# Calculated formation energy, maximum atomic spin moment and volume per atom of crystals that contain arsenic

For 12 crystals that contain arsenic, the formation energy, maximum atomic spin moment and volume per atom were calculated with PBE+U, using VASP, and are summarised in the table.

\begin{tabular}{lrrr}
\hline
crystal & formation energy (eV/atom) & max. spin moment of an atom (μB) & volume per atom (Å³) \\
\hline
LiNiAs2O7 (P2\_1) & -1.612 & 1.4 & 13.0 \\
CaNi2As2O8 (R-3) & -1.872 & 1.8 & 12.0 \\
Gd5Ni9As4P3 (P-6) & -0.843 & 6.9 & 16.0 \\
Na3Eu3GaAs4 (P6\_3mc) & -0.826 & 6.8 & 27.5 \\
Gd2Rh12As7 (P-3) & -0.679 & 6.9 & 16.1 \\
CsMnAs3O9 (R3) & -1.863 & 4.6 & 20.0 \\
MnCoAs2O7 (C2) & -1.742 & 4.6 & 12.8 \\
V2NiAs2O8 (P2\_1/c) & -1.829 & 2.7 & 12.7 \\
CaV2As2O10 (Fdd2) & -2.288 & 1.1 & 12.6 \\
Ca2CrAs2O9 (P2\_1/m) & -2.385 & 2.2 & 13.3 \\
MnCuAsO4 (Pnma) & -1.541 & 4.6 & 12.9 \\
Ni2HgAs2O8 (Fddd) & -1.336 & 1.8 & 13.4 \\
\hline
\end{tabular}

A higher formation energy mostly goes with a larger maximum atomic spin moment. The tendency does not hold for Ni2HgAs2O8 compared with CsMnAs3O9. With formation energy values of -1.336 eV/atom and -1.863 eV/atom, their maximum atomic spin moments are 1.8 μB and 4.6 μB, so the maximum atomic spin moment of Ni2HgAs2O8 is smaller. A similar formation energy does not imply a similar maximum atomic spin moment: CaNi2As2O8 and CsMnAs3O9, with -1.872 eV/atom and -1.863 eV/atom, have a maximum atomic spin moment of 1.8 μB and 4.6 μB, respectively.